The minimum optical phonon frequency and bulk modulus of crystals of space group Imm2

The table below lists the minimum optical phonon frequency and bulk modulus of 7 crystals of space group Imm2, all of which were calculated with PET-OMat-S in UPET.

```
crystal     min. optical phonon at Γ (cm⁻¹)  bulk modulus (GPa)
AlCo2Cu2                                134               154.5
HfWN2                                   106               301.0
HfMoN2                                  104               282.0
HfCrN2                                   92               232.6
NiPdPtSi6                                74               135.7
CuGe2Te2Se                               43                30.0
Hg5TeSe2S2                               13                41.6
```

The highest bulk modulus in the table belongs to HfWN2 (301.0 GPa), and the lowest to CuGe2Te2Se (30.0 GPa). In most cases, the crystals whose bulk modulus is higher are also those whose minimum optical phonon frequency is higher. This tendency does not hold everywhere. HfMoN2 has a higher bulk modulus than AlCo2Cu2 (282.0 GPa against 154.5 GPa), yet its minimum optical phonon frequency of 104 cm⁻¹ is lower than the 134 cm⁻¹ of AlCo2Cu2. Along HfCrN2 232.6 GPa, HfMoN2 282.0 GPa, HfWN2 301.0 GPa, where only one element is replaced by the next one down its group, each step brings a rise in the bulk modulus. Calculations of this kind do not show whether all of these crystals can actually be made, and some of them exist only on paper.